**Table of minimum direct gap, surface energy, ionisation energy and electron affinity for films with (001) faces**

Values of minimum direct gap, surface energy, ionisation energy and electron affinity are given for 8 films with (001) faces. All were calculated with PBEsol in Quantum ESPRESSO 7.5.

<table>
<tr><th>crystal</th><th>crystal structure</th><th>film</th><th>minimum direct gap (eV)</th><th>surface energy (J/m²)</th><th>ionisation energy (eV)</th><th>electron affinity (eV)</th></tr>
<tr><td>ZrTiO4(001)</td><td>C2/m</td><td>7.2 Å</td><td>3.091</td><td>1.37</td><td>6.25</td><td>3.316</td></tr>
<tr><td>ScN(001)</td><td>rock salt</td><td>4.5 Å</td><td>0.400</td><td>1.34</td><td>3.38</td><td>2.982</td></tr>
<tr><td>ZrO2(001)</td><td>I4_1/amd</td><td>5.3 Å</td><td>3.730</td><td>1.22</td><td>5.94</td><td>2.374</td></tr>
<tr><td>ZrSiO4(001)</td><td>I4_1/a</td><td>10.5 Å</td><td>4.226</td><td>1.09</td><td>7.42</td><td>3.326</td></tr>
<tr><td>ZrS2(001)</td><td>P2_1/c</td><td>12.4 Å</td><td>1.132</td><td>0.92</td><td>5.44</td><td>4.463</td></tr>
<tr><td>TeO2(001)</td><td>P4_32_12</td><td>9.3 Å</td><td>2.645</td><td>0.67</td><td>5.28</td><td>2.849</td></tr>
<tr><td>CdSb(001)</td><td>Pbca</td><td>17.1 Å</td><td>0.528</td><td>0.31</td><td>4.43</td><td>4.043</td></tr>
<tr><td>NaF(001)</td><td>rock salt</td><td>11.6 Å</td><td>5.729</td><td>0.29</td><td>6.81</td><td>1.086</td></tr>
</table>

Sorting the entries by surface energy does not bring the minimum direct gap into any clear order. Splitting the table into the 4 crystals that contain zirconium and the rest gives a mean surface energy of 1.15 J/m² for the first group and 0.65 J/m² for the second.